**Distance to the site's neighbours and substitution energy of point defects in crystals that contain silicon**

The distance to the site's neighbours and substitution energy in this table came from PET-OMat-S calculations run in UPET, one for each of the 11 point defects in crystals that contain silicon.

```
crystal   crystal structure                      defect  mean distance to neighbours (Å)  substitution energy (eV)
Sc2Si2O7              Fd-3m  Cd-doped, cell of 44 atoms                             2.17                       7.0
MnSiN2               Pna2_1  Sb-doped, cell of 32 atoms                             2.01                       5.0
Si3GeC2                  Cm   P-doped, cell of 24 atoms                             1.88                       1.3
CoNi2Si6              P-3m1  Mn-doped, cell of 36 atoms                             2.32                       1.0
Pt2SiGe              P2_1/m  As-doped, cell of 32 atoms                             2.73                       0.9
Si3Ge                 P-6m2   B-doped, cell of 32 atoms                             2.13                       0.8
Si5Ge                  C2/m  Al-doped, cell of 24 atoms                             2.43                       0.6
Si                      R-3  Sb-doped, cell of 32 atoms                             2.65                       0.6
TiTaSi4                F222  Zr-doped, cell of 36 atoms                             2.90                       0.2
Si3Ge5                 P3m1  Ga-doped, cell of 72 atoms                             2.43                       0.2
Si7Sn                    R3  Ga-doped, cell of 32 atoms                             2.48                      -0.2
```

There was a rough trend the other way round: a larger distance to the site's neighbours tended to come with a lower substitution energy. One exception was As-doped Pt2SiGe against Ga-doped Si3Ge5. As-doped Pt2SiGe had the larger distance to the site's neighbours (2.73 Å against 2.43 Å), yet its substitution energy was higher, 0.9 eV against 0.2 eV. Likewise, when we put Cd-doped Sc2Si2O7 next to P-doped Si3GeC2, Cd-doped Sc2Si2O7 had the larger distance to the site's neighbours at 2.17 Å compared with 1.88 Å, but for substitution energy it was the other way round from what the trend suggested, with 7.0 eV for Cd-doped Sc2Si2O7 being higher than 1.3 eV for P-doped Si3GeC2. With almost equal distances to the site's neighbours (2.17 Å for Cd-doped Sc2Si2O7, 2.13 Å for B-doped Si3Ge), the two still differed clearly in substitution energy, 7.0 eV against 0.8 eV. Zr-doped TiTaSi4 stood out with the largest distance to the site's neighbours of the set, 2.90 Å, and P-doped Si3GeC2 with the smallest distance to the site's neighbours, 1.88 Å.

For the defects, we used neutral charge states and energies relative to the pure elements, with which atoms were exchanged.